## Table of minimum direct gap and ionisation energy for films that contain germanium

Calculations with revTPSS in VASP 6.6.1 gave the minimum direct gap and ionisation energy shown here for 11 films that contain germanium. Structures: relaxed with PBEsol prior to the calculations reported here.

```
crystal            crystal structure                    film  minimum direct gap (eV)  ionisation energy (eV)
SiGeO4(110)                   C222_1                   5.0 Å                    4.617                   8.488
GeO2(0001)                    P3_121                   9.5 Å                    3.876                   8.273
GeSnO4(100)                        –  10 Å, O at the surface                    0.804                   7.800
Si2GeN4(010)                  P2_1/m                   4.5 Å                    0.940                   5.926
Ge2TeS(11-20)                    R3m                   8.0 Å                    0.875                   4.803
Ge5Te2Se2S(010)                   Cm                   8.0 Å                    0.751                   4.741
GeSn2Te2Se(11-20)               P3m1                   4.3 Å                    0.969                   4.680
SiGe(110)                zinc blende         7.8 Å, H-capped                    1.211                   4.652
GePbSeS(100)                  Pmn2_1                   8.1 Å                    0.978                   4.641
Sc2GeTe2Se2(100)                Imm2                   8.4 Å                    0.616                   4.461
GeC(10-10)                  wurtzite        14.0 Å, H-capped                    2.431                   4.381
```

Between minimum direct gap and ionisation energy there is no evident correlation here. Across the table, the minimum direct gap ranges from 0.616 eV for Sc2GeTe2Se2(100) to 4.617 eV for SiGeO4(110).